**Calculated Fermi velocities for crystals with the zinc-blende structure that contain sulfur**

GPAW was used to calculate Fermi velocities at the r2SCAN level for 6 crystals with the zinc-blende structure that contain sulfur, and the table reports the values obtained. The mean atomic mass follows from the chemical formula and is therefore not an output of the calculations.

```
crystal  mean atomic mass (u)  mean Fermi velocity (×10⁵ m/s)
ZrS                      61.6                            3.61
NbS                      62.5                            4.08
PtS                     113.6                            6.29
CuS                      47.8                            5.04
InS                      73.4                            4.72
YS                       60.5                            5.74
```

Fermi velocity ranges from 3.61 ×10⁵ m/s for ZrS to 6.29 ×10⁵ m/s for PtS. The values of mean atomic mass and Fermi velocity in the table are not related in a clear way. The mean atomic mass is almost equal for ZrS (61.6 u) and YS (60.5 u). The Fermi velocity, however, differs clearly: 3.61 ×10⁵ m/s against 5.74 ×10⁵ m/s.